**Films with (10-10) faces compared by ionisation energy and minimum direct gap**

Using GPAW and HSE06@PBE, I worked out the ionisation energy and minimum direct gap of 8 films with (10-10) faces. The results are gathered in the table. The structures themselves come from an earlier relaxation with PBE.

| crystal | crystal structure | film | ionisation energy (eV) | minimum direct gap (eV) |
|---|---|---|---|---|
| HgTe(10-10) | P3_221 | 6.9 Å | 5.173 | 1.294 |
| HgSe(10-10) | P3_221 | 4.9 Å | 5.840 | 1.608 |
| BP(10-10) | wurtzite | 13.8 Å | 5.339 | 2.226 |
| GaP(10-10) | wurtzite | 13.5 Å | 5.666 | 2.277 |
| CdS(10-10) | wurtzite | 10.9 Å | 6.601 | 2.290 |
| AlGa5N6(10-10) | P31m | 9.6 Å | 6.779 | 3.151 |
| MgS(10-10) | P6_3mc | 7.0 Å | 7.369 | 3.860 |
| Li4BrCl3(10-10) | – | 14 Å, Br at the surface | 7.676 | 5.911 |

If I sort the table by minimum direct gap, Li4BrCl3(10-10) comes out on top at 5.911 eV and HgTe(10-10) at the bottom at 1.294 eV. I see a general tendency for the minimum direct gap to be larger when the ionisation energy is higher. It is a tendency, not a law. HgSe(10-10) and BP(10-10) break the pattern. With 5.840 eV, HgSe(10-10) has the higher ionisation energy (against 5.339 eV for BP(10-10)), while its minimum direct gap of 1.608 eV is smaller than the 2.226 eV of BP(10-10).